Below are 12 point defects in crystals that contain aluminium with their gap between filled and empty levels and maximum atomic spin moment. We computed them with revTPSS, using VASP. The structures were relaxed beforehand with r2SCAN.

```
crystal     crystal structure                                            defect  gap between filled and empty levels (eV)  max. spin moment of an atom (μB)
ScAl2GaO6                  R3                        Sn-doped, cell of 40 atoms                                     0.000                             0.299
ScAl3O6                    R3                                           16.7% N                                     0.764                             0.521
Al2O3                    C2/m                        Pb-doped, cell of 30 atoms                                     0.000                             0.298
AlGaAsP                   R3m                  P interstitial, cell of 29 atoms                                     0.000                             0.185
LaY2AlO6                   R3                                           16.7% N                                     1.002                             0.504
AlN                  wurtzite                      Al vacancy, cell of 35 atoms                                     0.478                             0.434
Sc2AlGaO6                  Cm                                            25% Mg                                     0.275                             0.523
HfTiAl4O10               Amm2                                              5% N                                     0.376                             0.483
Al3Ga2InN6                 Cm                         C-doped, cell of 36 atoms                                     0.407                             0.281
KAlSiO4                  P31c                        In-doped, cell of 42 atoms                                     0.000                             0.130
Al4AsP3                    Pm  Al-on-P antisite (site 1 of 3), cell of 32 atoms                                     0.190                             0.165
Al5InP6                  C222        Al vacancy (site 3 of 3), cell of 23 atoms                                     0.000                             0.141
```

With 0.521 μB and 0.523 μB, ScAl3O6 with 16.7% N and Sc2AlGaO6 with 25% Mg are nearly equal in maximum atomic spin moment. Their gap between filled and empty levels is not: 0.764 eV versus 0.275 eV. The maximum atomic spin moment and the gap between filled and empty levels mostly go together: a larger maximum atomic spin moment usually means a larger gap between filled and empty levels. Not all crystals follow this. Sn-doped ScAl2GaO6 has a larger maximum atomic spin moment than the Al-on-P antisite in Al4AsP3, 0.299 μB against 0.165 μB. Its gap between filled and empty levels, 0.000 eV, is still smaller than the 0.190 eV of the Al-on-P antisite in Al4AsP3. Sc2AlGaO6 with 25% Mg and the Al vacancy in AlN are also an exception. Sc2AlGaO6 with 25% Mg has the larger maximum atomic spin moment (0.523 μB against 0.434 μB), but its gap between filled and empty levels is smaller: 0.275 eV against 0.478 eV. Crystals that contain phosphorus (3 of them) average 0.063 eV in gap between filled and empty levels, the rest 0.367 eV.